Crystals of space group I-42m that contain arsenic: lattice parameter a and density

The table lists the lattice parameter a and density of 8 crystals of space group I-42m that contain arsenic, as calculated with PET-OMat-S in UPET 0.3.1. Unlike the other columns, the mean atomic mass follows directly from the formula.

```
crystal     a (Å)  mean atomic mass (u)  density (g/cm³)
In4As3P     6.133                  89.4             5.15
In2CdSiAs4  6.087                  83.7             5.11
Ga4SbAs3    5.875                  78.2             5.13
AlGa2InAs4  5.855                  72.6             4.80
Ga3AlAs4    5.748                  67.0             4.68
Ga4As3N     5.459                  64.7             5.36
GaAl3As4    5.737                  56.3             3.96
Al2GaAsN4   4.588                  31.8             4.36
```

A tendency can be seen for the mean atomic mass to be higher in crystals whose lattice parameter a is larger. This does not hold for every pair. GaAl3As4 has a larger lattice parameter a than Ga4As3N (5.737 Å against 5.459 Å), but a lower mean atomic mass (56.3 u against 64.7 u). The largest lattice parameter a in the table is found for In4As3P (6.133 Å), the smallest for Al2GaAsN4 (4.588 Å).